# Crystals that contain germanium: mean nearest-neighbour distance and minimum optical phonon frequency

Below are mean nearest-neighbour distance and minimum optical phonon frequency of 8 crystals that contain germanium. All values were calculated with LDA using CP2K 2026.2.

```
crystal               mean nearest-neighbour distance (Å)  min. optical phonon at Γ (cm⁻¹)
GeBiSbTe4 (I-4m2)                                  2.9809                             -104
Tl2Ge2Br3Cl3 (P-4m2)                               2.7796                              -87
SiGe2Sn3 (P3m1)                                    2.5364                               44
ZrSiGe2 (Pmm2)                                     2.5257                              -76
GePbAsP (R3m)                                      2.4048                               45
SiGe7 (P3m1)                                       2.3966                               52
Zn2SiGeSe6 (R3)                                    2.3873                               55
Si3Ge (Pmn2_1)                                     2.3399                               99
```

The mean nearest-neighbour distance and the minimum optical phonon frequency tend to move in opposite directions across the table. The trend breaks for SiGe2Sn3 and ZrSiGe2. Although the mean nearest-neighbour distance of SiGe2Sn3 is larger, at 2.5364 Å against 2.5257 Å, its minimum optical phonon frequency of 44 cm⁻¹ is higher than the -76 cm⁻¹ of ZrSiGe2. Phonon table: negative frequencies stand for imaginary ones. Where they appear, the structure is not stable in this arrangement. These results say nothing about whether each crystal can be made. Some exist only on paper so far.